**Point defects in crystals that contain sulfur: gap between filled and empty levels, outward shift of the neighbours and defect formation energy**

The following table contains gap between filled and empty levels, outward shift of the neighbours and defect formation energy for 8 point defects in crystals that contain sulfur. The values were calculated with the unnamed plane-wave code at the PBE level.

| crystal | crystal structure | defect | gap between filled and empty levels (eV) | mean outward shift of neighbours (Å) | defect formation energy (eV) |
|---|---|---|---|---|---|
| AlCuSeS | Cm | S-on-Se antisite, −2.25% biaxial strain in the (11-20) plane, cell of 36 atoms | 0.049 | -0.04 | -0.27 |
| In4Se3S3 | R32 | S-on-Se antisite, cell of 30 atoms | 0.000 | -0.09 | -0.13 |
| Pb4TeSeS2 | R3m | Te-on-S antisite (site 2 of 2), cell of 32 atoms | 0.488 | 0.14 | 0.51 |
| Cu3TeS3Cl | Cm | Te vacancy, +0.5% biaxial strain in the (11-20) plane, cell of 31 atoms | 0.000 | -0.18 | 1.59 |
| FeBiSO2 | P4mm | Bi-on-Fe antisite, cell of 30 atoms | 0.083 | 0.23 | 1.61 |
| BaS2 | C2/c | Ba vacancy, cell of 23 atoms | 0.000 | 0.06 | 1.91 |
| NbReMoS6 | – | S vacancy (next to 1 Mo and 2 Re), sheet, cell of 26 atoms | 0.372 | -0.01 | 2.58 |
| Cd4Hg2Se5S | Cm | Cd vacancy (site 3 of 4), cell of 35 atoms | 0.000 | -0.13 | 3.16 |

Where the gap between filled and empty levels is larger, the outward shift of the neighbours is, as a rule, larger too. An exception is formed by the S-on-Se antisite in AlCuSeS and the Ba vacancy in BaS2: the gap between filled and empty levels of the S-on-Se antisite in AlCuSeS (0.049 eV) is larger than that of the Ba vacancy in BaS2 (0.000 eV), yet its outward shift of the neighbours (-0.04 Å) is smaller than that of the Ba vacancy in BaS2 (0.06 Å).

For the defect energies, neutral defects and exchange of atoms with the pure elements are assumed.